**Mean nearest-neighbour distance and density of crystals of space group F222**

The mean nearest-neighbour distance and density of 9 crystals of space group F222 were calculated with MACE-MPA-0, using MACE 0.3.16, and are collected in the table. The mean atomic mass is not a result of the calculations but follows directly from the chemical formula.

```
crystal,mean atomic mass (u),mean nearest-neighbour distance (Å),density (g/cm³)
TaSiGe,93.9,2.630,10.156
TiTaGe4,86.6,2.661,8.905
HfTiSi2Ge2,71.3,2.646,7.378
TiNbGe4,71.9,2.664,7.346
TiVGe4,64.9,2.625,6.975
ScVGe4,64.4,2.682,6.588
ZrNiSi2Ge2,58.6,2.689,6.215
GaIn3Te2S2,91.7,2.830,5.141
TiNbAl4,41.5,2.745,4.109
```

In most cases, the mean nearest-neighbour distance is smaller where the density is higher. The tendency does not hold for TiTaGe4 relative to TiVGe4: with 8.905 g/cm³ against 6.975 g/cm³, TiTaGe4 has the higher density, but its mean nearest-neighbour distance of 2.661 Å is larger than that of TiVGe4, 2.625 Å. Among the entries, the largest mean nearest-neighbour distance belongs to GaIn3Te2S2, at 2.830 Å, and the smallest to TiVGe4, at 2.625 Å. The mean nearest-neighbour distance does not change monotonically along TiVGe4 2.625 Å, TiNbGe4 2.664 Å, TiTaGe4 2.661 Å, although only one element is replaced by the next one down its group.